For 15 crystals of two elements, maximum instantaneous d-shell moment and maximum lasting d-shell moment were calculated with w2dynamics 1.1.5 on the bands of Quantum ESPRESSO 7.5 at the PBEsol+DMFT level, and the results are collected below. The crystal structures used here had been relaxed beforehand with r2SCAN. DMFT describes the paramagnet at 600 K. The mean atomic mass is not a calculated result but follows from the formula.

```
crystal	max. instantaneous moment of a d shell (μB)	max. lasting moment of a d shell (μB)	mean atomic mass (u)
TiS (I4_1md)	1.6	0.000	39.96
Al5Mo (P6_322)	1.7	0.017	38.48
NbW (Fd-3m)	1.7	0.051	138.37
NbS (I4_1md)	1.7	0.097	62.48
Ta6Nb (C2/m)	1.7	0.123	168.37
TaRu3 (P6_3/mmc)	1.5	0.133	121.04
NbIn (R-3m)	1.8	0.147	103.86
NbNi (Pmma)	1.8	0.154	75.80
PtRh (P4/mmm)	1.3	0.205	149.00
CoN (zinc blende)	1.6	0.282	36.47
VRu (CsCl type)	1.9	0.451	76.01
Ta2V (I4/mmm)	1.9	0.456	137.61
VCo (CsCl type)	2.0	0.828	54.94
Mn5B2 (C2/c)	2.9	2.226	42.33
CrPd4 (I4/m)	4.3	4.195	95.54
```

For maximum lasting d-shell moment, the range runs from 0.000 μB for TiS up to 4.195 μB for CrPd4. As a rule, a larger maximum instantaneous d-shell moment goes along with a larger maximum lasting d-shell moment in this table. Against this trend, Al5Mo has a larger maximum instantaneous d-shell moment than PtRh (1.7 μB and 1.3 μB), but its maximum lasting d-shell moment of 0.017 μB is smaller than the 0.205 μB of PtRh.